Using the unnamed code at the PBE+D3(BJ) level, I obtained the mean nearest-neighbour distance and layer spacing for 13 sheets that contain tellurium, as tabulated below.

| crystal | form | mean nearest-neighbour distance (Å) | layer spacing (Å) |
|---|---|---|---|
| Cu2TeS | 2 layers | 2.37 | 5.573 |
| ZrTiTe2N | 3 layers | 2.48 | 9.835 |
| GaInTeS | parallel, S over Ga | 2.60 | 8.136 |
| WTeSe | 3 layers | 2.60 | 6.624 |
| HfTeS | 5 layers | 2.65 | 6.245 |
| In6Te2Se3S | 2 layers | 2.66 | 8.484 |
| MoTe2 | 2 layers | 2.73 | 6.684 |
| WTe2 | 2 layers | 2.75 | 6.871 |
| HfTe2 | 5 layers | 2.87 | 6.604 |
| BiSb3Te5Se | 2 layers | 2.97 | 9.976 |
| Bi2Sb2Te5Se | 2 layers | 2.99 | 10.037 |
| LaNdTe6 | 2 layers | 3.15 | 12.880 |
| LaCeTe6 | 2 layers | 3.16 | 12.696 |

As a rule, though not without exceptions, the crystals with a larger mean nearest-neighbour distance are also those whose layer spacing is larger. An exception is found for HfTe2 and ZrTiTe2N: the mean nearest-neighbour distance of HfTe2 is larger (2.87 Å against 2.48 Å), yet its layer spacing is smaller (6.604 Å against 9.835 Å). In terms of layer spacing, LaNdTe6 (12.880 Å) and Cu2TeS (5.573 Å) mark the two ends of the set.